### A table of lattice parameter c and bulk modulus for crystals of space group Cc that contain selenium

Take 13 crystals of space group Cc that contain selenium. Their lattice parameter c and bulk modulus were worked out with PET-OMat-S in UPET, and that is what the table shows. The mean atomic mass column is different from the others, since it comes straight from the formula rather than from any calculation.

```
crystal     c (Å)  mean atomic mass (u)  bulk modulus (GPa)
Na3BSe2S   8.7565                 38.54                  14
Cs5KZnSe4  8.5886                 98.63                  15
Cd3TeSeS   7.6527                 95.98                  44
AlGaSe3    7.4836                 66.72                  22
MgZnTeSe   7.4173                 74.06                  43
ScAgSeS    7.2877                 65.96                  51
InAgSeS    7.2193                 83.43                  47
AlAgTeSe   7.1998                 85.36                  46
BeCd2Se3   7.0504                 78.46                  52
InCuSeS    7.0143                 72.35                  58
AlAgSeS    6.7392                 61.47                  57
GaCuSeS    6.6770                 61.08                  67
LiPSe2     5.4961                 48.96                  17
```

Of all the crystals here, the bulk modulus is highest for GaCuSeS (67 GPa) and lowest for Na3BSe2S (14 GPa). On the whole, the higher the bulk modulus, the smaller the lattice parameter c, as a rule rather than without fail. An exception is ScAgSeS: its bulk modulus is higher than that of LiPSe2 (51 GPa against 17 GPa), yet its lattice parameter c is larger (7.2877 Å against 5.4961 Å).